**Calculated formation energy and band gap of crystals of space group I4mm**

For 19 crystals of space group I4mm, the formation energy and band gap were calculated with PBEsol in ABINIT 10.8.3. The values are given below.

| crystal | formation energy (eV/atom) | band gap (eV) |
|---|---|---|
| ZrHfPb2O6 | −2.56 | 2.161 |
| ZrTiMoN3 | −1.39 | 0.000 |
| LaLuMgO4 | −3.13 | 2.852 |
| ZrHfTiN3 | −1.93 | 0.000 |
| Ta2NbSiC2 | −0.36 | 0.000 |
| Ba4I2BrClF4 | −3.11 | 4.289 |
| AgAu5Pt6 | 0.01 | 0.000 |
| TaVSe5 | −0.16 | 0.000 |
| SrLaAlO4 | −3.26 | 3.024 |
| TaNbSe5 | −0.21 | 0.000 |
| Ta2VSiC2 | −0.34 | 0.000 |
| TaSbSe5 | 0.10 | 0.000 |
| HfTa2Nb2N5 | −1.34 | 0.000 |
| ZrTiPb2O6 | −2.45 | 2.206 |
| HfTiSn2Pb4O12 | −1.95 | 2.206 |
| ZrTiVN3 | −1.63 | 0.000 |
| LuMgScO4 | −2.99 | 2.664 |
| Ba3HfSnO7 | −2.84 | 2.921 |
| BaTi2PbO6 | −2.80 | 1.964 |

A higher formation energy tends to go with a smaller band gap, though not in every case. HfTiSn2Pb4O12 and BaTi2PbO6 run against this. HfTiSn2Pb4O12 has the higher formation energy (−1.95 eV/atom against −2.80 eV/atom), but its band gap, 2.206 eV, is larger than the 1.964 eV of BaTi2PbO6. A clear difference in the band gap (0.000 eV against 2.206 eV) is found between ZrHfTiN3 and HfTiSn2Pb4O12, despite almost equal formation energies (−1.93 eV/atom against −1.95 eV/atom).